Table of density and volume per atom for crystals of space group Pm

This table lists the density and volume per atom of 11 crystals of space group Pm, calculated with PBE in VASP 6.6.1.

| crystal | density (g/cm³) | volume per atom (Å³) |
|---|---|---|
| NiPtRu2Si4 | 8.618 | 13.7 |
| Si5GeSn2C4 | 4.534 | 15.2 |
| GaIn3Sb4 | 5.371 | 34.8 |
| Ga3In3TeSe5 | 6.014 | 24.8 |
| In8Sb3P5 | 4.978 | 30.0 |
| HfTi3Si2Ge2 | 6.722 | 16.2 |
| ZnCdBi4O12 | 7.676 | 14.5 |
| Ni3PtSi2Ge2 | 8.617 | 13.8 |
| Ta2Nb4C3N3 | 9.993 | 11.2 |
| Hf5GeN8 | 8.247 | 15.5 |
| Ge3Sn3N8 | 5.484 | 14.8 |

At 34.8 Å³, the volume per atom of GaIn3Sb4 is the largest volume per atom here. The smallest volume per atom is that of Ta2Nb4C3N3, at 11.2 Å³. On the whole, a higher density goes along with a smaller volume per atom in this table. Not every pair fits. The density of Ga3In3TeSe5 is higher than that of Si5GeSn2C4 (6.014 g/cm³ against 4.534 g/cm³), and still the volume per atom of Ga3In3TeSe5 is larger (24.8 Å³ against 15.2 Å³). Ga3In3TeSe5 has the larger volume per atom but is still the denser of the two. Its atoms are heavier on average, at 89.67 u compared with 41.54 u for Si5GeSn2C4. Because density is mean atomic mass divided by volume per atom, that is enough to put Ga3In3TeSe5 ahead. The same happens with HfTi3Si2Ge2 and Ge3Sn3N8: HfTi3Si2Ge2 has the higher density, 6.722 g/cm³ versus 5.484 g/cm³, while its volume per atom is larger, 16.2 Å³ versus 14.8 Å³. Although its atoms take up more room, HfTi3Si2Ge2 is denser than Ge3Sn3N8. This comes down to atomic mass: the average is 65.44 u for HfTi3Si2Ge2 and 49.01 u for Ge3Sn3N8. Density is mean atomic mass over volume per atom, and here the difference in mass outweighs the difference in volume. On average, the volume per atom is 29.9 Å³ for the 3 crystals that contain indium and 14.4 Å³ for the rest. With PBE, calculated volumes are usually slightly too large, and the densities therefore slightly too low.